Calculated volume per atom, band gap and density of crystals of space group P-4m2

The following data cover 13 crystals of space group P-4m2. Their volume per atom, band gap and density were calculated with AM05, using Quantum ESPRESSO 7.5. The mean atomic mass requires no calculation, being determined by the formula.

\begin{tabular}{lrrrr}
\hline
crystal & volume per atom (Å³) & band gap (eV) & density (g/cm³) & mean atomic mass (u) \\
\hline
Si3Ge & 20.69 & 0.3 & 3.148 & 39 \\
TiSiC2 & 11.65 & 0.4 & 3.562 & 25 \\
MoSiC2 & 11.60 & 0.0 & 5.299 & 37 \\
YGaN2 & 14.50 & 0.4 & 5.342 & 47 \\
In4As3P & 27.66 & 0.0 & 5.365 & 89 \\
GaInAs2 & 25.51 & 0.0 & 5.441 & 84 \\
Li2HfCoP2 & 15.65 & 0.0 & 5.540 & 52 \\
Zn2TeSe & 25.24 & 1.0 & 5.549 & 84 \\
Cd2TeSe & 31.63 & 0.4 & 5.662 & 108 \\
Hg2SeS & 27.47 & 0.0 & 7.741 & 128 \\
GePb3 & 36.53 & 0.0 & 7.889 & 174 \\
HfGeO4 & 10.43 & 1.2 & 8.363 & 53 \\
HfSnO4 & 11.26 & 1.9 & 8.878 & 60 \\
\hline
\end{tabular}

On the whole, a larger volume per atom goes with a higher mean atomic mass. Compare Si3Ge with HfSnO4: the volume per atom is 20.69 Å³ for Si3Ge and 11.26 Å³ for HfSnO4, so larger for Si3Ge, whereas the mean atomic mass of Si3Ge, 39 u, is lower than that of HfSnO4, 60 u. The comparison of TiSiC2 with HfGeO4 gives a further exception. The volume per atom is 11.65 Å³ for TiSiC2 and 10.43 Å³ for HfGeO4, so TiSiC2 has the larger volume per atom, yet its mean atomic mass of 25 u is lower than the value of 53 u for HfGeO4. Averaged over the 3 crystals that contain hafnium, the volume per atom is 12.45 Å³. For the others the mean is 23.25 Å³.

With AM05, calculated band gaps tend to fall below the measured values.